Calculations with PBE+U in SIESTA supplied the density and net spin moment per atom shown below for 7 crystals that contain oxygen.

```json
[
  {"crystal": "CdNiO2 (R-3m)", "density (g/cm³)": 7.3, "net moment per atom (μB)": 0.0},
  {"crystal": "CuPb2H4Br2O4 (P4mm)", "density (g/cm³)": 5.5, "net moment per atom (μB)": 0.1},
  {"crystal": "NiCO3 (R-3c)", "density (g/cm³)": 4.2, "net moment per atom (μB)": 0.4},
  {"crystal": "Ca2ZnCoSi4O12 (C2)", "density (g/cm³)": 3.7, "net moment per atom (μB)": 0.1},
  {"crystal": "CaCoSi2O6 (C2/c)", "density (g/cm³)": 3.7, "net moment per atom (μB)": 0.3},
  {"crystal": "Mn2P2O7 (C2/m)", "density (g/cm³)": 3.6, "net moment per atom (μB)": 0.9},
  {"crystal": "MnSO4 (Cmcm)", "density (g/cm³)": 3.4, "net moment per atom (μB)": 0.8}
]
```

At one end of the range stands CdNiO2, with a density of 7.3 g/cm³. At the other stands MnSO4, with 3.4 g/cm³. As a rule, though not without exceptions, the crystals whose net spin moment per atom is larger have the lower density. One exception is NiCO3: its net spin moment per atom of 0.4 μB is larger than the 0.1 μB of Ca2ZnCoSi4O12, but its density, 4.2 g/cm³, is higher than that of Ca2ZnCoSi4O12, 3.7 g/cm³.